**Comparing band gaps across crystals that contain cadmium**

To get a feel for how such data can be read, we start from a table of 13 crystals that contain cadmium. Their band gaps were calculated with TASK in GPAW. The geometry of each crystal was taken from a previous relaxation, which used PBEsol as its method. The mean atomic mass is listed only for comparison, since it can be found from the formula without any calculation.

```
crystal      structure  band gap (eV)  mean atomic mass (u)
BeCdTeSe          P3m1          2.564                 82.00
HgCdSe2         Pmn2_1          0.869                117.74
CdHgS2          Pmn2_1          1.477                 94.28
CdTe       zinc blende          2.003                120.00
HgCdSe2           P3m1          0.774                117.74
Cd2HgTe3         I-4m2          1.195                134.70
ZnCdSe2            R3m          2.171                 83.93
HgCdTe2         Pmn2_1          0.861                142.05
Cd3HgTe4          P3m1          1.004                131.03
CdZnS2           P-4m2          3.045                 60.48
Cd4TeSe3         P-43m          1.855                101.77
BeCd2SeS2         Imm2          3.101                 62.82
Cd2WMoO8            P2          3.150                 52.72
```

Reading down the column, we find that the band gap is largest for Cd2WMoO8, at 3.150 eV, and smallest for HgCdSe2 (P3m1), at 0.774 eV. As a rule of thumb for this table, a higher mean atomic mass mostly comes with a smaller band gap, even if not every pair of crystals follows it. We should not expect the rule to hold for every pair. For Cd2HgTe3 and HgCdSe2 (P3m1), the mean atomic mass values are 134.70 u and 117.74 u, so Cd2HgTe3 has the higher one, but the band gap values are 1.195 eV and 0.774 eV, and the band gap of Cd2HgTe3 is larger. A second exception comes from CdTe and CdHgS2. Of the two, CdTe has the higher mean atomic mass, 120.00 u against 94.28 u, yet its band gap of 2.003 eV is larger than the 1.477 eV of CdHgS2. A similar mean atomic mass does not guarantee a similar band gap, as HgCdSe2 (Pmn2_1) and CdTe show. With 117.74 u and 120.00 u, their mean atomic mass hardly differs, but the band gap is 0.869 eV and 2.003 eV respectively. Among the crystals listed, 6 contain mercury. Their band gap averages 1.030 eV, compared with 2.556 eV for the others.